## The maximum shift of a host atom, defect formation energy and maximum gap near the Fermi level of point defects in crystals that contain molybdenum

In this section we turn to 12 point defects in crystals that contain molybdenum, whose maximum shift of a host atom, defect formation energy and maximum gap near the Fermi level were calculated with rev-vdW-DF2 using VASP and are set out in the table below.

\begin{tabular}{lrrrrr}
\hline
crystal & crystal structure & defect & max. shift of a host atom (Å) & defect formation energy (eV) & max. gap near the Fermi level (eV) \\
\hline
WMo3S8 & Pmm2 & W-on-Mo antisite (site 1 of 3), cell of 24 atoms & 0.005 & 0.2 & 0.86 \\
WMoSe3S & P3m1 & S-on-Se antisite (site 3 of 3), cell of 24 atoms & 0.024 & -0.5 & 0.71 \\
Mo2TeSe3 & P3m1 & Se-on-Te antisite, cell of 24 atoms & 0.033 & -0.8 & 0.70 \\
WMoS4 & Pmma & S vacancy (next to 1 Mo and 2 W), cell of 23 atoms & 0.047 & 3.4 & 0.39 \\
W3MoSe5S3 & P3m1 & S vacancy (site 3 of 3), cell of 35 atoms & 0.051 & 3.7 & 0.31 \\
MoSe2 & P6\_3/mmc & Mo vacancy, cell of 23 atoms & 0.056 & 5.1 & 0.22 \\
Mo4SeS7 & P3m1 & S vacancy (site 5 of 7), cell of 35 atoms & 0.074 & 3.2 & 0.27 \\
WMoTe2S2 & P3m1 & Li interstitial, cell of 25 atoms & 0.081 & -1.2 & 0.37 \\
WMoTe3Se & P3m1 & W-on-Te antisite (site 2 of 3), cell of 24 atoms & 0.181 & 4.5 & 0.30 \\
MoTeSe & P-6m2 & Se-on-Mo antisite (next to 6 Se), cell of 24 atoms & 0.184 & 4.3 & 0.31 \\
WMoO6 & Amm2 & H interstitial, cell of 33 atoms & 0.599 & 0.4 & 0.39 \\
MoS2 & P6\_3/mmc & S interstitial, cell of 25 atoms & 0.982 & 2.6 & 0.58 \\
\hline
\end{tabular}

The largest maximum gap near the Fermi level in the table belongs to the W-on-Mo antisite in WMo3S8 and the smallest to the Mo vacancy in MoSe2, the two values being 0.86 eV and 0.22 eV. The defect formation energy broadly moves against the maximum gap near the Fermi level, so that crystals whose maximum gap near the Fermi level is larger tend to have a defect formation energy that is lower. The tendency does not hold everywhere. Compared with the Li interstitial in WMoTe2S2, the W-on-Mo antisite in WMo3S8 has the larger maximum gap near the Fermi level (0.86 eV against 0.37 eV) but a defect formation energy that is higher, 0.2 eV against -1.2 eV. The comparison of the Se-on-Mo antisite in MoTeSe with the S vacancy in Mo4SeS7 also runs against the trend. With a maximum gap near the Fermi level of 0.31 eV, the Se-on-Mo antisite in MoTeSe exceeds the 0.27 eV of the S vacancy in Mo4SeS7 and thus has the larger maximum gap near the Fermi level, but its defect formation energy (4.3 eV) is higher than the value of 3.2 eV obtained for the S vacancy in Mo4SeS7.